# Crystals that contain niobium: calculated formation energy, Debye temperature and elastic constant C33

In the following table you will find 11 crystals that contain niobium together with their formation energy, Debye temperature and elastic constant C33. All of these numbers were calculated with PET-OMat-S in UPET 0.3.1. These calculations cannot tell us whether every one of these crystals can actually be made. Some are known only on paper.

| crystal | formation energy (eV/atom) | elastic Debye temperature (K) | C33 (GPa) |
|---|---|---|---|
| Ta2Nb2WGe5 (R-3m) | 0.1709 | 231.32 | 145.95 |
| NbAlCuRh (P4mm) | -0.4394 | 425.01 | 210.02 |
| TaNb2VN4 (R3m) | -0.9516 | 447.71 | 345.49 |
| Nb3Mn3Al2 (R3m) | -0.1330 | 388.01 | 228.74 |
| NbCrW2N4 (P3m1) | -0.5478 | 591.32 | 665.97 |
| Hf2Ti2NbN5 (R3m) | -1.6116 | 574.97 | 406.55 |
| Nb8Ru (I4/mmm) | -0.1065 | 267.62 | 277.90 |
| NbGaRhRu (P4mm) | -0.4294 | 319.42 | 228.71 |
| NbWSi (P-62m) | -0.4171 | 424.40 | 301.38 |
| Ta2NbGe3 (P-3m1) | 0.0393 | 257.16 | 159.56 |
| Nb4CrN5 (I4/mmm) | -0.8555 | 593.88 | 485.60 |

On the whole, the formation energy is lower where the Debye temperature is higher, though not in every case. The tendency does not hold for NbCrW2N4 and TaNb2VN4. The Debye temperature of NbCrW2N4 is 591.32 K and that of TaNb2VN4 is 447.71 K, but the formation energy of NbCrW2N4, -0.5478 eV/atom, is higher than the -0.9516 eV/atom of TaNb2VN4. Of the crystals in the table, 4 contain nitrogen. Their mean formation energy is -0.9916 eV/atom, while the others average -0.1879 eV/atom.